Listed below are 11 crystals of space group P-6m2 that contain carbon together with their volume per atom and density, as calculated with SevenNet-l3i5 using SevenNet. The mean atomic mass follows from the chemical formula, so it does not depend on the calculations.

| crystal | volume per atom (Å³) | density (g/cm³) | mean atomic mass (u) |
|---|---|---|---|
| Ta2Nb3C5 | 11.7 | 9.9 | 70.07 |
| TaW4C5 | 10.7 | 15.2 | 97.64 |
| Ti2TaC3 | 12.5 | 6.9 | 52.12 |
| WMoC2 | 10.5 | 12.0 | 75.95 |
| ZrWC2 | 12.1 | 10.3 | 74.77 |
| SiC | 11.3 | 3.0 | 20.05 |
| NbWC2 | 11.0 | 11.3 | 75.19 |
| TaWC2 | 11.0 | 14.7 | 97.20 |
| ZrTa8AlC6 | 13.4 | 12.7 | 102.37 |
| CuBC | 8.4 | 5.7 | 28.79 |
| Nb4PC2S | 13.9 | 6.8 | 57.34 |

The density and the volume per atom show no clear relation in this table. A crystal's density follows from two quantities: the mean atomic mass and the volume per atom. Dividing the first, in u, by the second, in Å³, and multiplying by 1.6605 yields g/cm³. Among these crystals, Nb4PC2S has the largest volume per atom, at 13.9 Å³, and CuBC the smallest, at 8.4 Å³.